Calculated with AM05 in Quantum ESPRESSO: maximum atomic spin moments for 14 crystals that contain manganese. All structures had been relaxed with PBE before these calculations. Mean atomic mass is not a calculated result. It follows from the formula.

| crystal | structure | mean atomic mass (u) | max. spin moment of an atom (μB) |
|---|---|---|---|
| MnAu | CsCl type | 126.0 | 3.90 |
| Mn2CdHg | Heusler | 105.7 | 3.79 |
| MnTe | NiAs type | 91.3 | 4.03 |
| LaMnCo | Imma | 84.3 | 2.76 |
| Mn3GaFe3Bi | P-6m2 | 76.4 | 2.19 |
| MnZn3 | P6_3/mmc | 62.8 | 3.21 |
| MnZn | CsCl type | 60.2 | 3.29 |
| MnFe2 | Fmmm | 55.5 | 2.27 |
| LuMnCoO4 | R3m | 50.4 | 3.13 |
| MnCdO2 | R-3m | 49.8 | 4.11 |
| Li2MnMo3O8 | P6_3mc | 34.6 | 3.92 |
| MnB2 | P6/mmm | 25.5 | 1.73 |
| Li2V3MnO8 | P6_3mc | 25.0 | 3.61 |
| MnCoC2O6 | R-3 | 23.4 | 4.14 |

Of all entries, MnCoC2O6 has the largest maximum atomic spin moment, 4.14 μB, and MnB2 the smallest maximum atomic spin moment, 1.73 μB. In this set, mean atomic mass does not follow maximum atomic spin moment in any clear way. MnTe and MnCdO2 have nearly equal maximum atomic spin moment (4.03 μB, 4.11 μB) but clearly different mean atomic mass (91.3 u, 49.8 u).